## Calculated mean nearest-neighbour distance, Fermi velocity and density of crystals that contain selenium

The following table gathers 8 crystals that contain selenium. For each of them, the mean nearest-neighbour distance, Fermi velocity and density were obtained by calculation with LDA in VASP.

<table>
<tr><th>crystal</th><th>mean nearest-neighbour distance (Å)</th><th>mean Fermi velocity (×10⁵ m/s)</th><th>density (g/cm³)</th></tr>
<tr><td>ScCoTeSe (P3m1)</td><td>2.52</td><td>3.0</td><td>7.17</td></tr>
<tr><td>GeSe2 (CdI2 type)</td><td>2.56</td><td>3.7</td><td>5.94</td></tr>
<tr><td>Ru2AsSe (Pmm2)</td><td>2.46</td><td>3.3</td><td>9.28</td></tr>
<tr><td>ZnSe (rock salt)</td><td>2.61</td><td>5.2</td><td>6.72</td></tr>
<tr><td>YSe (rock salt)</td><td>2.82</td><td>8.7</td><td>6.19</td></tr>
<tr><td>NbSe2 (R3m)</td><td>2.58</td><td>2.7</td><td>6.72</td></tr>
<tr><td>NiSe (P4_2/mmc)</td><td>2.28</td><td>2.2</td><td>6.46</td></tr>
<tr><td>LuSe (rock salt)</td><td>2.75</td><td>9.0</td><td>10.14</td></tr>
</table>

The mean nearest-neighbour distance tends to follow the Fermi velocity. Crystals whose Fermi velocity is higher mostly show a larger mean nearest-neighbour distance, though not in every case. Exceptions exist, and Ru2AsSe and NbSe2 provide one. Although Ru2AsSe has the higher Fermi velocity of the two, 3.3 ×10⁵ m/s against 2.7 ×10⁵ m/s, its mean nearest-neighbour distance of 2.46 Å is smaller than that of NbSe2, 2.58 Å. Of all the crystals in the table, YSe has the largest mean nearest-neighbour distance, 2.82 Å, and NiSe the smallest, 2.28 Å.